Crystals of space group Ama2 compared by mean nearest-neighbour distance and density

Calculations with r2SCAN, run in VASP, provide the mean nearest-neighbour distance and density of the 10 crystals of space group Ama2 in the table below.

```
crystal	mean nearest-neighbour distance (Å)	density (g/cm³)
CdCu2SnSe4	2.45	5.665
Zn2SnPbSb2As2	2.57	6.083
ZnCu2GeSe4	2.40	5.534
CdCu2SnTeSe3	2.49	5.772
Ag2HgGeTe3Se	2.61	6.401
CdCu2GeS4	2.30	4.538
SiGe	2.38	3.919
LiHS	1.72	1.421
Sr2SnS4	2.55	3.663
CdAg2SiTe4	2.65	5.657
```

When we move to crystals whose mean nearest-neighbour distance is larger, the density mostly becomes higher too. The tendency does not hold for Sr2SnS4 and ZnCu2GeSe4. Although Sr2SnS4 has a larger mean nearest-neighbour distance (2.55 Å against 2.40 Å), its density is lower than that of ZnCu2GeSe4 (3.663 g/cm³ against 5.534 g/cm³).

Another exception comes from CdAg2SiTe4 and Zn2SnPbSb2As2. The mean nearest-neighbour distance of CdAg2SiTe4 is larger (2.65 Å versus 2.57 Å), yet CdAg2SiTe4 has a lower density than Zn2SnPbSb2As2, with 5.657 g/cm³ compared with 6.083 g/cm³. A similar mean nearest-neighbour distance, 2.57 Å for Zn2SnPbSb2As2 and 2.55 Å for Sr2SnS4, does not bring a similar density. The values are 6.083 g/cm³ and 3.663 g/cm³.